## Computed shear modulus and density of crystals of space group P-6

This table holds 20 crystals of space group P-6. Its columns give the shear modulus and density. All values came from PET-MAD-S 1.6 calculations in UPET.

| crystal | shear modulus (GPa) | density (g/cm³) |
|---|---|---|
| Y3Ag3Si2Pb | 45 | 7.338 |
| La2Br3Cl3 | 17 | 4.464 |
| Ta2NbV3N6 | 192 | 9.103 |
| Pd6SiGe2 | 36 | 10.119 |
| SrZrZn6Ge3 | 44 | 6.649 |
| TaNbVN3 | 158 | 9.443 |
| Ge3Sn3P6N2 | 28 | 4.050 |
| Ta2NbN3 | 168 | 11.961 |
| Ge3Sn3P2N6 | 41 | 4.924 |
| Ca3Ag3SbP2 | 37 | 5.375 |
| La2Br3F3 | 18 | 5.423 |
| Zr3V2Ru3Si | 46 | 7.896 |
| Ca3Ag3AsP2 | 41 | 5.251 |
| Pd6Si2Ge | 42 | 9.818 |
| Ta5VN6 | 163 | 12.931 |
| Ca3Ag3As2P | 41 | 5.529 |
| TaMoC2 | 136 | 10.862 |
| Ge3Sn3P5N3 | 29 | 4.499 |
| Ca3Ag3BiP2 | 35 | 5.998 |
| Hf3Rh3Si2Ge | 89 | 11.402 |

The highest density belonged to Ta5VN6. It came to 12.931 g/cm³. The lowest belonged to Ge3Sn3P6N2, at 4.050 g/cm³. A higher shear modulus generally went with a higher density. This was a tendency, not a strict rule. An exception appeared with SrZrZn6Ge3. Its shear modulus of 44 GPa exceeded the 36 GPa of Pd6SiGe2. Its density of 6.649 g/cm³ was nonetheless lower than that of Pd6SiGe2, which was 10.119 g/cm³. Likewise, Ta2NbV3N6 did not follow the pattern when set against Hf3Rh3Si2Ge. Its shear modulus was higher: 192 GPa compared with 89 GPa. Its density was nevertheless lower: 9.103 g/cm³ compared with 11.402 g/cm³. The 5 crystals that contain tantalum had a mean density of 10.860 g/cm³. The others averaged 6.582 g/cm³. We followed one group downward: Ca3Ag3AsP2 5.251 g/cm³, Ca3Ag3SbP2 5.375 g/cm³, Ca3Ag3BiP2 5.998 g/cm³. The density grew at each step.